This table gives calculated values of minimum optical phonon frequency and formation energy for 15 crystals of space group I4/mmm. The calculations were done with SevenNet-0 in SevenNet.

| crystal | min. optical phonon at Γ (cm⁻¹) | formation energy (eV/atom) |
|---|---|---|
| Hf2Si3N5 | -431.56 | -0.7062 |
| Zr2Pb3O7 | -114.89 | -2.1659 |
| Y2CuS4 | -103.24 | -1.3172 |
| MnAl4Ag | -86.62 | -0.0620 |
| BaCrSb2 | -26.65 | -0.4641 |
| Pt2Ru3 | 27.51 | 0.0798 |
| Hf2Ta5C7 | 49.07 | -0.7627 |
| Hf2TiP2O | 57.08 | -1.5362 |
| ScNi2Ge2 | 64.22 | -0.6156 |
| LuGa2Ni2C | 67.79 | -0.1941 |
| ZrV2N3 | 69.35 | -1.1645 |
| Zr3Hf2N5 | 69.63 | -1.7416 |
| Hf2TiC3 | 112.01 | -0.9250 |
| CoCu8 | 123.50 | 0.0764 |
| Al2Ru | 152.91 | -0.7414 |

The highest minimum optical phonon frequency in this table is that of Al2Ru, 152.91 cm⁻¹, while the lowest is that of Hf2Si3N5, -431.56 cm⁻¹. Sorting the table by formation energy does not put the minimum optical phonon frequency into any recognisable order. The phonon frequencies are given in the table, and negative entries deserve a closer look. Each one stands for an imaginary frequency, and the presence of such a frequency means the structure is not stable in this form.